**Sodium-doped crystals that contain oxygen: calculated distance to the site's neighbours, substitution energy and change in volume per atom**

Listed below are 14 sodium-doped crystals that contain oxygen with their distance to the site's neighbours, substitution energy and change in volume per atom, all calculated with MACE-MPA-0 using MACE 0.3.16.

```
crystal     crystal structure                      defect  mean distance to neighbours (Å)  substitution energy (eV)  change in volume (%)
Mg4SiGeO8                Ima2  Na-doped, cell of 28 atoms                           2.2343                       3.5                   2.5
TiO2                 I4_1/amd  Na-doped, cell of 54 atoms                           2.2966                       7.6                   2.0
LiNbO3                    R-3  Na-doped, cell of 40 atoms                           2.3404                       0.3                   1.9
MgO2                     Pa-3  Na-doped, cell of 48 atoms                           2.3260                       3.4                   1.5
Si2N2O                 Cmc2_1  Na-doped, cell of 30 atoms                           2.3444                       7.7                   1.1
ZnO                  wurtzite  Na-doped, cell of 36 atoms                           2.2077                       0.4                   1.1
Ba2MgB6O12                R-3  Na-doped, cell of 42 atoms                           2.9026                       4.1                   0.6
InGaZnO4                  R3m  Na-doped, cell of 49 atoms                           2.3865                       2.3                   0.3
CaSc2O4                  Cmcm  Na-doped, cell of 42 atoms                           2.4864                       3.3                   0.2
BaSrTi2O6                P4mm  Na-doped, cell of 40 atoms                           2.8418                       3.8                   0.0
KLaHf2O6                I-42m  Na-doped, cell of 40 atoms                           3.1535                       0.1                  −0.6
K2TaNbO6                Fm-3m  Na-doped, cell of 30 atoms                           2.8385                       0.2                  −0.6
Sr2TiNbO6                I4/m  Na-doped, cell of 30 atoms                           2.8534                       1.6                  −0.9
KCaCO3F                 P-6m2  Na-doped, cell of 28 atoms                           2.8034                       0.4                  −2.1
```

The distance to the site's neighbours tends to fall as the change in volume per atom rises across the table. Na-doped Ba2MgB6O12 and Na-doped KCaCO3F are one exception to this tendency: Na-doped Ba2MgB6O12 has the larger change in volume per atom (0.6 % against −2.1 %), yet its distance to the site's neighbours is larger (2.9026 Å against 2.8034 Å). The values of distance to the site's neighbours span from 3.1535 Å for Na-doped KLaHf2O6 down to 2.2077 Å for Na-doped ZnO. The defects are neutral. For their energies, atoms are taken from or given to the pure elements.